## Computed elastic constant C12, Debye temperature, elastic constant C13 and elastic constant C11 across crystals that contain magnesium

We ran MACE-MPA-0 calculations in MACE for 13 crystals that contain magnesium. The table gives the resulting elastic constant C12, Debye temperature, elastic constant C13 and elastic constant C11 for each of them.

```json
[
  {"crystal": "Mg2HfTiO6", "structure": "R3", "C12 (GPa)": 122, "elastic Debye temperature (K)": 561.1, "C13 (GPa)": 75, "C11 (GPa)": 294.59},
  {"crystal": "MgHfO3", "structure": "R3c", "C12 (GPa)": 109, "elastic Debye temperature (K)": 517.3, "C13 (GPa)": 102, "C11 (GPa)": 284.13},
  {"crystal": "Mg2ZrTiO6", "structure": "R3", "C12 (GPa)": 123, "elastic Debye temperature (K)": 628.7, "C13 (GPa)": 76, "C11 (GPa)": 282.47},
  {"crystal": "MgZr2ZnO6", "structure": "R3", "C12 (GPa)": 114, "elastic Debye temperature (K)": 525.7, "C13 (GPa)": 83, "C11 (GPa)": 253.36},
  {"crystal": "Ca2MgO3", "structure": "P-3m1", "C12 (GPa)": 73, "elastic Debye temperature (K)": 671.8, "C13 (GPa)": 56, "C11 (GPa)": 209.74},
  {"crystal": "Mg2In2O5", "structure": "P6_3/mmc", "C12 (GPa)": 134, "elastic Debye temperature (K)": 410.4, "C13 (GPa)": 69, "C11 (GPa)": 192.42},
  {"crystal": "MgZn3Cd2O6", "structure": "P3m1", "C12 (GPa)": 83, "elastic Debye temperature (K)": 322.6, "C13 (GPa)": 83, "C11 (GPa)": 143.93},
  {"crystal": "Mg2SeS", "structure": "R-3m", "C12 (GPa)": 39, "elastic Debye temperature (K)": 445.7, "C13 (GPa)": 37, "C11 (GPa)": 129.52},
  {"crystal": "Mg2ZnS3", "structure": "P3m1", "C12 (GPa)": 44, "elastic Debye temperature (K)": 346.4, "C13 (GPa)": 38, "C11 (GPa)": 95.97},
  {"crystal": "MgZnSe2", "structure": "P6_3mc", "C12 (GPa)": 40, "elastic Debye temperature (K)": 255.3, "C13 (GPa)": 31, "C11 (GPa)": 80.73},
  {"crystal": "MgSe", "structure": "wurtzite", "C12 (GPa)": 39, "elastic Debye temperature (K)": 264.0, "C13 (GPa)": 33, "C11 (GPa)": 73.46},
  {"crystal": "CaMg9Fe2", "structure": "P6/mmm", "C12 (GPa)": 21, "elastic Debye temperature (K)": 345.9, "C13 (GPa)": 24, "C11 (GPa)": 72.97},
  {"crystal": "MgZn2CdTe4", "structure": "P-4m2", "C12 (GPa)": 18, "elastic Debye temperature (K)": 182.7, "C13 (GPa)": 34, "C11 (GPa)": 64.30}
]
```

Among these crystals, Ca2MgO3 has the highest Debye temperature, at 671.8 K, while MgZn2CdTe4 has the lowest Debye temperature, at 182.7 K. Sorting the table by Debye temperature shows that the elastic constant C11 mostly increases along with it, in the sense that a higher Debye temperature tends to go with a higher elastic constant C11. Not every crystal fits, though. Ca2MgO3 has a Debye temperature of 671.8 K against 517.3 K for MgHfO3, but its elastic constant C11, at 209.74 GPa, is lower than the 284.13 GPa of MgHfO3.